# Titanium-doped crystals: substitution energy, change in volume per atom and distance to the site's neighbours

For 11 titanium-doped crystals I computed the substitution energy, change in volume per atom and distance to the site's neighbours with PET-OMAD-S in UPET, and the results are collected in the table below.

```
crystal     crystal structure                                                                defect  substitution energy (eV)  change in volume (%)  mean distance to neighbours (Å)
YScInN3                  P3m1                                            Ti-doped, cell of 24 atoms                     0.507                  −2.8                           2.2042
HfW2              cubic Laves                                            Ti-doped, cell of 24 atoms                     0.644                  −0.7                           3.1442
Sc2C                CdI2 type                                            Ti-doped, cell of 27 atoms                    −0.184                  −1.6                           2.0698
Hf5N4                    R-3m                                            Ti-doped, cell of 36 atoms                     0.101                  −0.8                           2.2200
TaCo3Ni3Mo               Amm2                                            Ti-doped, cell of 32 atoms                    −0.409                  −0.6                           2.5306
Sc2AlN3                  Immm                                            Ti-doped, cell of 30 atoms                     0.288                  −1.3                           2.1191
Ta2Si                  I4/mcm                                            Ti-doped, cell of 24 atoms                    −0.296                  −0.3                           2.9938
Nb3Al                   Pm-3n                                            Ti-doped, cell of 32 atoms                    −0.102                  −0.2                           2.9893
LuH2                 fluorite                                            Ti-doped, cell of 24 atoms                     0.658                  −6.3                           1.9851
ScInN2                 P4/mmm                                            Ti-doped, cell of 32 atoms                     0.843                  −1.0                           2.1812
NbB2                   P6/mmm  Ti-doped, +1.2% biaxial strain in the (0001) plane, cell of 24 atoms                    −1.104                  −1.0                           2.4084
```

There is a general tendency for the change in volume per atom to be larger where the distance to the site's neighbours is larger, with some exceptions. The trend breaks for Ti-doped YScInN3 relative to Ti-doped Sc2AlN3, where a larger distance to the site's neighbours (2.2042 Å rather than 2.1191 Å) comes with a change in volume per atom that is smaller, namely −2.8 % rather than −1.3 %. Looking at the change in volume per atom, the extremes are Ti-doped Nb3Al at −0.2 % and Ti-doped LuH2 at −6.3 %. The defect energies are for neutral defects, with atoms exchanged with the pure elements.